## Density of states near the Fermi level, surface energy and work function for films with (010) faces that contain germanium

The table below lists 7 films with (010) faces that contain germanium with their density of states near the Fermi level, surface energy and work function. All values were calculated with PBE in Quantum ESPRESSO.

```
crystal         crystal structure    film  DOS within 0.2 eV of the Fermi level (states/eV per atom)  surface energy (J/m²)  work function (eV)
CoNiSiGe(010)              Pmn2_1  16.0 Å                                                       0.67                   2.06                4.68
NbWSi2Ge2(010)               Amm2   9.4 Å                                                       0.58                   1.86                4.20
W2MoSi5Ge(010)                 Cm   9.2 Å                                                       0.56                   2.12                4.34
ZrGe(010)                    Pnma   7.9 Å                                                       0.53                   1.49                3.51
Zr2SiGe(010)               P2_1/m   7.7 Å                                                       0.52                   1.64                3.53
WSiGe(010)                   Cmcm  16.1 Å                                                       0.48                   1.83                4.31
CoCuSiGe(010)              Pmn2_1  16.9 Å                                                       0.48                   1.38                4.73
```

If you compare pairs of crystals, the one with the higher density of states near the Fermi level mostly also has the higher surface energy. An example that breaks the pattern: ZrGe(010) (density of states near the Fermi level 0.53 states/eV per atom, surface energy 1.49 J/m²) and WSiGe(010) (density of states near the Fermi level 0.48 states/eV per atom, surface energy 1.83 J/m²). Although the density of states near the Fermi level of ZrGe(010) is higher, its surface energy is lower.